# Defect formation energy, maximum atomic spin moment and maximum gap near the Fermi level of point defects in crystals that contain aluminium

Listed below are the defect formation energy, maximum atomic spin moment and maximum gap near the Fermi level of 11 point defects in crystals that contain aluminium. All values were obtained from calculations with PBEsol in Quantum ESPRESSO.

| crystal | crystal structure | defect | defect formation energy (eV) | max. spin moment of an atom (μB) | max. gap near the Fermi level (eV) |
|---|---|---|---|---|---|
| AlGaO3 | R-3 | Ga vacancy, cell of 39 atoms | 9.3 | 0.38 | 3.89 |
| Al2Ga2InN5 | Cm | Ga vacancy (site 2 of 2), cell of 29 atoms | 7.4 | 0.48 | 1.13 |
| GaAlP2 | R3m | P vacancy (next to 3 Al and 1 Ga), cell of 27 atoms | 4.0 | 0.12 | 1.07 |
| La2AlFeO6 | R-3 | La vacancy, cell of 39 atoms | 8.5 | 3.56 | 0.37 |
| La3Al3N2O6 | Cm | La vacancy (next to 1 N and 3 O), cell of 27 atoms | 10.1 | 1.02 | 2.47 |
| Al3Ga2InN6 | Cm | Al vacancy (site 1 of 3), cell of 35 atoms | 9.5 | 0.45 | 1.42 |
| Al2Ga3N5 | Cm | Ga vacancy (site 1 of 3), cell of 29 atoms | 7.6 | 0.45 | 1.81 |
| LaYAl2O6 | Imm2 | Y vacancy, cell of 39 atoms | 12.3 | 0.25 | 4.25 |
| Al5BN6 | R3 | Al vacancy (site 2 of 3), cell of 47 atoms | 8.3 | 0.37 | 3.38 |
| AlInTeC | R3m | Al vacancy, cell of 27 atoms | 3.0 | 0.57 | 0.28 |
| Al3InO6 | R3 | Al vacancy (site 2 of 3), cell of 39 atoms | 12.0 | 0.30 | 3.65 |

The highest defect formation energy in the table is found for the Y vacancy in LaYAl2O6 (12.3 eV), the lowest for the Al vacancy in AlInTeC (3.0 eV). A larger maximum gap near the Fermi level tends to go with a higher defect formation energy in this table. This does not hold for the Al vacancy in Al5BN6 and the Al vacancy in Al3Ga2InN6. The maximum gap near the Fermi level of the Al vacancy in Al5BN6 is larger (3.38 eV against 1.42 eV), but its defect formation energy is lower (8.3 eV against 9.5 eV). The Ga vacancy in AlGaO3 and the La vacancy in La3Al3N2O6 constitute a further counterexample. The larger maximum gap near the Fermi level is obtained for the Ga vacancy in AlGaO3, at 3.89 eV compared with 2.47 eV for the La vacancy in La3Al3N2O6. Nevertheless, the defect formation energy of the Ga vacancy in AlGaO3 (9.3 eV) is lower than the 10.1 eV calculated for the La vacancy in La3Al3N2O6. The 5 crystals that contain oxygen have a mean defect formation energy of 10.4 eV, the others one of 6.6 eV. Only neutral defects were considered, and the pure elements were taken as the source and sink of the exchanged atoms.